Data for crystals that contain silver: density and volume per atom

The following table contains calculated values of the density and volume per atom for 7 crystals that contain silver. The calculations were carried out in VASP with r2SCAN. The mean atomic mass is determined by the formula alone and does not come from the calculations.

```
crystal    structure  mean atomic mass (u)  density (g/cm³)  volume per atom (Å³)
CdAg          P4/mmm                   110              9.8                18.755
InNi2Ag        P-6m2                    85              8.7                16.158
Ag2Te          F-43m                   114              7.9                23.979
Al2NiAg        P-6m2                    55              6.4                14.288
InTlAg2S4        I-4                    83              5.5                25.130
BeAg2SiS4         C2                    48              4.1                19.434
LiAg3Cl4       P-43m                    59              3.9                24.965
```

The lowest density is obtained for LiAg3Cl4, with 3.9 g/cm³, and the highest for CdAg, with 9.8 g/cm³. For most entries, a higher mean atomic mass is accompanied by a higher density.

An exception is found in Ag2Te and CdAg: Ag2Te has the higher mean atomic mass of the two (114 u against 110 u), yet its density is lower than that of CdAg (7.9 g/cm³ against 9.8 g/cm³). The lower density of Ag2Te compared with CdAg results from the room taken up by its atoms: the volume per atom is 23.979 Å³ for Ag2Te against 18.755 Å³ for CdAg. The mean atomic mass of Ag2Te is in fact larger, but density is mass per volume, and the difference in volume is the greater effect.